Listed below are the mean nearest-neighbour distance and surface energy of 12 films with (010) faces, as calculated with MACE-MPA-0 using MACE 0.3.16.

```
crystal,crystal structure,film,mean nearest-neighbour distance (Å),surface energy (J/m²)
CaO2(010),C2/c,7.1 Å,1.77,1.41
La2LuYO6(010),Cm,3.8 Å,2.18,0.89
AlGaCu2O4(010),C2/m,4.4 Å,1.84,1.14
CuPtSn2(010),Pnnm,10.7 Å,2.66,0.72
CoNiRu(010),Pmm2,5.3 Å,2.48,2.57
ZrTiCrN3(010),Imm2,8.8 Å,2.08,1.24
Y2GaSn2As(010),Amm2,6.6 Å,2.98,0.81
GaIn2Sb2P(010),Imm2,6.7 Å,2.62,0.39
BiSI(010),Pnma,8.4 Å,2.72,0.21
Ta2NbN3(010),Ima2,13.4 Å,2.03,2.21
FeB4(010),Pnnm,13.2 Å,1.74,3.06
InS(010),Pnnm,5.3 Å,2.69,0.54
```

With 2.98 Å, Y2GaSn2As(010) has the largest mean nearest-neighbour distance of all crystals in the table, whereas the mean nearest-neighbour distance of FeB4(010) is smallest, at 1.74 Å. Where the mean nearest-neighbour distance is larger, the surface energy is mostly lower. This trend is not followed by CoNiRu(010) and AlGaCu2O4(010). For CoNiRu(010), the mean nearest-neighbour distance is 2.48 Å and the surface energy is 2.57 J/m², while for AlGaCu2O4(010) they are 1.84 Å and 1.14 J/m². Thus the mean nearest-neighbour distance of CoNiRu(010) is larger, but its surface energy is higher.